I ran PBE calculations in Quantum ESPRESSO for 11 films with (110) faces, and the table gives the work function, mean nearest-neighbour distance, density of states near the Fermi level and surface energy that came out of them.

```
crystal       crystal structure    film  work function (eV)  mean nearest-neighbour distance (Å)  DOS within 0.2 eV of the Fermi level (states/eV per atom)  surface energy (J/m²)
Li2CuGe(110)              F-43m   8.5 Å                 3.9                                 2.48                                                        0.4                   0.88
Al2NiCu(110)             P4/mmm   6.2 Å                 4.6                                 2.50                                                        0.4                   1.27
HfTi3N4(110)             P4/mmm   8.7 Å                 2.6                                 2.06                                                        0.5                   1.29
Ti3NbN4(110)             P4/mmm   4.3 Å                 2.8                                 2.10                                                        0.6                   1.22
CoTe2(110)                 Pa-3   8.9 Å                 4.7                                 2.52                                                        0.7                   0.54
GaCo(110)             CsCl type   8.2 Å                 4.8                                 2.46                                                        0.8                   1.41
SrHg(110)             CsCl type  11.4 Å                 2.9                                 3.39                                                        0.9                   0.50
TiAl(110)                P4/mmm  10.0 Å                 4.0                                 2.79                                                        0.9                   1.63
MgRh(110)             CsCl type   8.8 Å                 4.3                                 2.67                                                        0.9                   1.53
ScCu(110)             CsCl type   9.2 Å                 3.5                                 2.68                                                        1.0                   1.27
Pt4Ru(110)               I4/mmm   5.9 Å                 5.5                                 2.70                                                        1.6                   2.11
```

In mean nearest-neighbour distance, MgRh(110) and Pt4Ru(110) are nearly twins (2.67 Å and 2.70 Å). In density of states near the Fermi level they are not, with 0.9 states/eV per atom for MgRh(110) and 1.6 states/eV per atom for Pt4Ru(110). On the whole, the density of states near the Fermi level is higher where the mean nearest-neighbour distance is larger, though not in every case. The tendency does not hold for Al2NiCu(110) and Ti3NbN4(110). The mean nearest-neighbour distance of Al2NiCu(110) is 2.50 Å and that of Ti3NbN4(110) is 2.10 Å, but the density of states near the Fermi level of Al2NiCu(110), 0.4 states/eV per atom, is lower than the 0.6 states/eV per atom of Ti3NbN4(110). The same kind of exception occurs with SrHg(110) and ScCu(110). Although SrHg(110) has a larger mean nearest-neighbour distance (3.39 Å, versus 2.68 Å for ScCu(110)), its density of states near the Fermi level is lower, namely 0.9 states/eV per atom versus 1.0 states/eV per atom.